**Formation energy and band gap for a set of crystals that contain sulfur**

The formation energy and band gap of 12 crystals that contain sulfur were obtained from PBE calculations run in VASP, and the results are tabulated here. The mean atomic mass was obtained from the formula of each crystal, not from the calculations.

| crystal | formation energy (eV/atom) | band gap (eV) | mean atomic mass (u) |
|---|---|---|---|
| MoSnS4 (Imma) | −0.415 | 0.000 | 57.1 |
| Fe4Te7S (R3) | −0.124 | 0.000 | 95.7 |
| AuSbS2 (C2/m) | 0.002 | 0.000 | 95.7 |
| Sn2Pb2TeSe2S (P4/mmm) | −0.427 | 0.000 | 121.2 |
| Cu3SeS2 (P3m1) | −0.157 | 0.000 | 55.6 |
| PdS2 (Pa-3) | −0.202 | 0.000 | 56.8 |
| YMnS3 (P6_3/mmc) | −1.250 | 0.000 | 48.0 |
| Cd2BiAsS6 (P-31c) | −0.196 | 0.255 | 70.1 |
| Li4S3O (P3m1) | −1.021 | 0.582 | 17.5 |
| Sc2GeSe2S2 (Imm2) | −1.254 | 0.614 | 54.9 |
| Zn5HgS6 (P3m1) | −0.669 | 0.887 | 60.0 |
| La4MnS6O (P6_3mc) | −2.130 | 1.185 | 68.2 |

Of the crystals in the table, AuSbS2 had the highest formation energy, at 0.002 eV/atom, and La4MnS6O the lowest, at −2.130 eV/atom. Crystals with a higher formation energy mostly had a smaller band gap. One counterexample was Cd2BiAsS6, whose formation energy of −0.196 eV/atom was higher than that of YMnS3, at −1.250 eV/atom. Its band gap, 0.255 eV, was nevertheless larger than the 0.000 eV found for YMnS3. For YMnS3 the formation energy was −1.250 eV/atom and the band gap 0.000 eV. For Sc2GeSe2S2 the formation energy was almost the same, −1.254 eV/atom, while the band gap was clearly different, 0.614 eV. Calculations with PBE usually give band gaps smaller than those measured. Calculations of this kind did not show whether all of these crystals can be made, and some of them exist only on paper.